# Computed mean nearest-neighbour distance, density and formation energy of crystals that contain selenium

The table covers 16 crystals that contain selenium. Their mean nearest-neighbour distance, density and formation energy were not measured but calculated, using WC as implemented in SIESTA 5.4.2. The column of mean atomic mass was derived from the chemical formula alone and was not calculated. These calculations did not show whether all of these crystals can be made, and some of them exist only on paper.

| crystal | structure | mean nearest-neighbour distance (Å) | density (g/cm³) | mean atomic mass (u) | formation energy (eV/atom) |
|---|---|---|---|---|---|
| GeSnSe2 | R-3m | 2.87 | 5.9 | 87 | −0.40 |
| Mg3CdSe2S2 | Pm | 2.52 | 3.3 | 51 | −1.17 |
| V2Se5 | I4/mmm | 2.32 | 3.5 | 71 | −0.15 |
| Co3Ge2SeS | R3m | 2.28 | 7.3 | 62 | −0.21 |
| Zn5PbTe3Se3 | P3m1 | 2.58 | 5.7 | 96 | −0.35 |
| Al2CuSe4 | spinel | 2.44 | 5.0 | 62 | −0.65 |
| InAgSe2 | R-3m | 2.81 | 7.1 | 95 | −0.35 |
| SnPbTeSe | R3m | 3.07 | 7.3 | 133 | −0.46 |
| Cd2SeS | Cm | 2.57 | 5.2 | 84 | −0.60 |
| GaCd2CuSe4 | Cm | 2.49 | 5.5 | 84 | −0.45 |
| ZnHg3Se4 | P3m1 | 2.59 | 7.4 | 123 | −0.31 |
| NaCuSe | P4/nmm | 2.67 | 4.9 | 55 | −0.60 |
| GaIn3Te3Se | Immm | 2.94 | 6.6 | 109 | −0.33 |
| CuSeS | Pca2_1 | 2.29 | 5.6 | 58 | −0.17 |
| Ga2Se3 | R-3c | 2.56 | 5.7 | 75 | −0.46 |
| Cd2SeS | P3m1 | 2.57 | 5.2 | 84 | −0.60 |

In most pairs of crystals, the one with the larger mean nearest-neighbour distance also had the higher mean atomic mass. An example that did not follow was NaCuSe against GaCd2CuSe4. The mean nearest-neighbour distance was 2.67 Å for NaCuSe and 2.49 Å for GaCd2CuSe4, yet the mean atomic mass of NaCuSe (55 u) was lower than that of GaCd2CuSe4 (84 u). At the two ends of the range of mean nearest-neighbour distance stood SnPbTeSe with 3.07 Å and Co3Ge2SeS with 2.28 Å.